Computed band gap and mean nearest-neighbour distance for films that contain fluorine

The table lists band gap and mean nearest-neighbour distance for 11 films that contain fluorine. All values were calculated with LDA in SIESTA.

```
crystal             crystal structure                             film  band gap (eV)  mean nearest-neighbour distance (Å)
Zn3Cd2F10(001)                      –           8 Å, Cd at the surface            3.0                                2.006
BaZnAsF(100)                   P4/nmm                            8.4 Å            1.1                                2.486
GeSnF(10-10)                        –  8 Å, H-capped, F at the surface            0.0                                2.089
SrF2(001)                        Pnma                            7.4 Å            7.0                                2.361
MgF2(001)                      rutile                           13.8 Å            6.2                                1.934
NaBiF4(11-20)                    R-3m                            6.0 Å            3.6                                2.248
Zr3Si3N6Cl2F4(010)                  –           7 Å, Cl at the surface            2.7                                1.800
KYF4(11-20)                      R-3m                            4.0 Å            7.1                                2.187
Cd2NF(11-20)                     R-3m                            6.9 Å            0.0                                2.242
Zn3Hg2F10(001)                      –           8 Å, Hg at the surface            2.5                                1.998
Li3Ag2F5(001)                       –          10 Å, Ag at the surface            0.2                                2.011
```

The band gap and the mean nearest-neighbour distance show no clear relation here.